For 15 crystals that contain carbon, the table gives the densities as calculated with PBEsol in the unnamed plane-wave code. The mean atomic mass needs no calculation, since the formula fixes it.

```
crystal              density (g/cm³)  mean atomic mass (u)
HfC2 (I4/mmm)                  10.07                 67.50
C3N4 (P-43m)                    3.79                 13.15
Cr2GeC (P6_3/mmc)               7.24                 47.16
Mg2C (antifluorite)             2.53                 20.21
Cr2AlC (P6_3/mmc)               5.50                 35.75
WC (rock salt)                 15.85                 97.93
V2AsC (P6_3/mmc)                6.80                 47.20
SiC (P6_422)                    3.49                 20.05
Sc2C (antifluorite)             3.90                 33.97
W2C (CdI2 type)                17.03                126.56
Cr2C (P-3m1)                    6.74                 38.67
C2O (Pn-3m)                     2.54                 13.34
Ti3C2 (P6_3/mmc)                4.63                 33.52
SiC (P6_3mc)                    3.22                 20.05
Pd3PbC (Pm-3m)                 11.89                107.69
```

The density ranges from 2.53 g/cm³ for Mg2C to 17.03 g/cm³ for W2C. As a rule, where the density is higher, the mean atomic mass is higher too. Compare C3N4 with Mg2C: C3N4 has the higher density, 3.79 g/cm³ against 2.53 g/cm³, while its mean atomic mass of 13.15 u is lower than the 20.21 u of Mg2C. A larger volume per atom explains why Mg2C falls behind C3N4 in density despite heavier atoms. The volumes per atom are 13.28 Å³ for Mg2C and 5.76 Å³ for C3N4.